The table lists density, effective electron mass and band gap for 12 crystals of space group I-4, calculated with r2SCAN in VASP. The mean atomic mass is not a result of the calculations, but follows directly from the chemical formula.

| crystal | density (g/cm³) | electron mass (mₑ) | band gap (eV) | mean atomic mass (u) |
|---|---|---|---|---|
| GaIn4P5 | 4.632 | 0.09 | 1.239 | 68.4 |
| AlInCu2Te4 | 5.611 | 0.11 | 0.959 | 97.4 |
| InAg2BSe4 | 5.813 | 0.11 | 0.922 | 82.2 |
| Al2CdSe4 | 4.392 | 0.21 | 2.663 | 68.9 |
| ZnAl2Se4 | 4.276 | 0.21 | 2.875 | 62.2 |
| HfGe2SnO8 | 7.644 | 0.31 | 3.158 | 47.5 |
| SrCaGaSbO6 | 5.793 | 0.33 | 2.561 | 41.5 |
| InB4Sb4P | 5.867 | 0.36 | 0.882 | 67.6 |
| ZrGe5Pb4 | 6.778 | 0.41 | 0.361 | 128.3 |
| HfSi2SnO8 | 6.870 | 0.49 | 3.783 | 40.1 |
| Li2HgI4 | 4.636 | 0.50 | 2.470 | 103.2 |
| BPSe4 | 4.274 | 1.09 | 1.502 | 59.6 |

In band gap, the table spans from ZrGe5Pb4, at 0.361 eV, up to HfSi2SnO8, at 3.783 eV. There is a general tendency for a higher mean atomic mass to go with a smaller band gap. The tendency does not hold for Li2HgI4 and InB4Sb4P. Although the mean atomic mass of Li2HgI4 is higher (103.2 u compared with 67.6 u), its band gap of 2.470 eV is larger than the 0.882 eV of InB4Sb4P. Among the 3 crystals that contain oxygen, the band gap averages 3.167 eV. For the remaining crystals, the average is 1.541 eV. With mean atomic masses of 68.9 u and 67.6 u, Al2CdSe4 and InB4Sb4P are almost alike in this respect, but the band gap is 2.663 eV for Al2CdSe4 and 0.882 eV for InB4Sb4P.